Calculated formation energy and volume per atom of crystals that contain palladium

Using VASP 6.6.1, the formation energy and volume per atom were calculated at the PBEsol level for 9 crystals that contain palladium, and the values are summarised in the following table. It should be borne in mind that the mean atomic mass is determined by the formula and not by the calculations.

```
crystal              formation energy (eV/atom)  volume per atom (Å³)  mean atomic mass (u)
HfPd5 (F-43m)                            −0.410                 15.74                   118
Ag2Pd7Sn3 (P3m1)                         −0.395                 16.20                   110
CoNiPdPt (P4mm)                          −0.025                 12.76                   105
TiPdIr2Si4 (Pm)                          −0.496                 14.17                    81
FeNiPdRh (Pmmm)                          −0.015                 12.67                    81
Fe4Ni2PdPt (P4/mmm)                      −0.084                 12.08                    80
TiNiPd2Ge2 (P-6m2)                       −0.387                 14.16                    77
MnFeCo3Pd3 (Amm2)                         0.033                 12.54                    76
Co3Pd (Cmmm)                              0.103                 11.59                    71
```

- In general, the formation energy tends to be lower where the volume per atom is larger.
- Ag2Pd7Sn3 and TiPdIr2Si4 depart from this pattern: with 16.20 Å³ against 14.17 Å³, Ag2Pd7Sn3 has the larger volume per atom, yet its formation energy of −0.395 eV/atom is higher than the −0.496 eV/atom found for TiPdIr2Si4.
- The same holds for FeNiPdRh relative to Fe4Ni2PdPt. Although the volume per atom of FeNiPdRh (12.67 Å³) is larger than that of Fe4Ni2PdPt (12.08 Å³), the formation energy of FeNiPdRh (−0.015 eV/atom) is higher than that of Fe4Ni2PdPt (−0.084 eV/atom).
- Crystals that contain cobalt, of which there are 3, show a mean volume per atom of 12.30 Å³, against 14.17 Å³ for the rest of the table.